## Table of density of states near the Fermi level, mean nearest-neighbour distance, work function and surface energy for films with (101) faces that contain germanium

For 7 films with (101) faces that contain germanium, this entry gives density of states near the Fermi level, mean nearest-neighbour distance, work function and surface energy as obtained from PBEsol calculations in the unnamed plane-wave code.

```
crystal         crystal structure    film  DOS within 0.2 eV of the Fermi level (states/eV per atom)  mean nearest-neighbour distance (Å)  work function (eV)  surface energy (J/m²)
Co5Si3Ge2(101)             P4/mmm  10.8 Å                                                       0.62                               2.3124                4.86                   1.54
WGe2(101)                  I4/mmm   6.1 Å                                                       0.65                               2.6324                4.84                   1.84
Ti2MoGe2(101)              P4/mbm  12.3 Å                                                       0.65                               2.5194                4.04                   2.30
Zr2TaGe2(101)              P4/mbm   9.9 Å                                                       0.66                               2.6379                3.83                   2.39
NbNiGe2(101)               P4/nmm  10.1 Å                                                       0.78                               2.4764                4.83                   1.95
VMo4Si2Ge(101)             I4/mcm   8.6 Å                                                       0.78                               2.5108                4.40                   2.38
Th3Ge2(101)                P4/mbm   5.5 Å                                                       1.26                               2.8465                3.30                   1.63
```

The work function and the density of states near the Fermi level mostly move in opposite directions in this table. NbNiGe2(101) runs against this tendency: its work function of 4.83 eV is larger than that of Ti2MoGe2(101) (4.04 eV), yet its density of states near the Fermi level, 0.78 states/eV per atom, is higher than the 0.65 states/eV per atom of Ti2MoGe2(101). The density of states near the Fermi level ranges from 0.62 states/eV per atom for Co5Si3Ge2(101) to 1.26 states/eV per atom for Th3Ge2(101).